## Computed minimum direct gaps for a set of crystals that contain zinc

Listed in the table are the minimum direct gaps of 12 crystals that contain zinc, computed with mBJ using the VASP code. Before these calculations, the structures had been relaxed with another method, PBEsol. Do not mistake the mean atomic mass for a computed property, because it comes straight from the formula of each crystal.

```
crystal             minimum direct gap (eV)  mean atomic mass (u)
ZnCdTeSe (P3m1)                       1.146                  96.1
ZnCd3Se4 (P-43m)                      2.119                  89.8
Zn2TeSe (P-4m2)                       2.267                  84.3
Cu2ZnSnSe4 (I-42m)                    0.201                  78.4
Mg2ZnCdSe4 (R-3m)                     1.848                  67.8
Zn2CdP2 (P-42m)                       0.190                  61.0
MgZn3SeS3 (R3m)                       3.165                  49.4
Mg3Zn2S5 (Immm)                       2.723                  36.4
Zn2AlGa3O8 (R-3m)                     4.890                  35.4
TiZnO3 (R3c)                          3.582                  32.2
Mg5ZnS6 (Cmmm)                        3.023                  31.6
Mg3ZnO4 (C2/m)                        5.540                  25.3
```

If you sort the table by minimum direct gap, you will find that a larger minimum direct gap generally means a lower mean atomic mass. One exception is worth pointing out: ZnCd3Se4 has a larger minimum direct gap than Zn2CdP2 (2.119 eV against 0.190 eV), but its mean atomic mass is higher, 89.8 u compared with 61.0 u. Another exception is found with Zn2TeSe and Mg2ZnCdSe4. Zn2TeSe has the larger minimum direct gap of the two (2.267 eV against 1.848 eV), yet its mean atomic mass is higher than that of Mg2ZnCdSe4 (84.3 u against 67.8 u).